### Table of maximum zone-centre phonon frequency without LO shift and minimum optical phonon frequency for crystals that contain manganese

Listed below are the calculated maximum zone-centre phonon frequency without LO shift and minimum optical phonon frequency of 13 crystals that contain manganese. The calculations were done with SevenNet-0 in SevenNet. The column with the mean atomic mass contains no calculated values. These follow from the formula of each crystal.

| crystal | max. phonon at Γ, no LO shift (cm⁻¹) | min. optical phonon at Γ (cm⁻¹) | mean atomic mass (u) |
|---|---|---|---|
| VMnAlB2 (Amm2) | 776 | 143 | 31 |
| MnPO4 (Cmcm) | 972 | 112 | 25 |
| MnNi2Ge (Heusler) | 214 | 111 | 61 |
| GdMn2AlAs (I4mm) | 345 | 106 | 74 |
| MnCoNi5Au (Pmmm) | 247 | 82 | 76 |
| MnFePt6 (P4/mmm) | 174 | 57 | 160 |
| MnCdSeS (Cm) | 268 | 34 | 70 |
| MnFeNi3Pd3 (P-4m2) | 218 | 15 | 76 |
| MnMoCN (P-6m2) | 650 | -45 | 44 |
| NbMnC (Pnc2) | 693 | -46 | 53 |
| Mn3Al3Co2 (P-6m2) | 352 | -85 | 45 |
| MgMnGe2N4 (Cm) | 745 | -156 | 35 |
| MnPtO2 (R-3m) | 570 | -309 | 71 |

Of all entries, VMnAlB2 shows the highest minimum optical phonon frequency, at 143 cm⁻¹, while MnPtO2 shows the lowest minimum optical phonon frequency, at -309 cm⁻¹. In this table, the mean atomic mass and the minimum optical phonon frequency show no clear relation to each other. MnCdSeS and MnPtO2 have nearly the same mean atomic mass (70 u and 71 u), but their minimum optical phonon frequency differs clearly: 34 cm⁻¹ for MnCdSeS and -309 cm⁻¹ for MnPtO2. As is common practice, imaginary frequencies are listed here as negative numbers. Wherever such a value appears, the structure should be regarded as unstable in this form.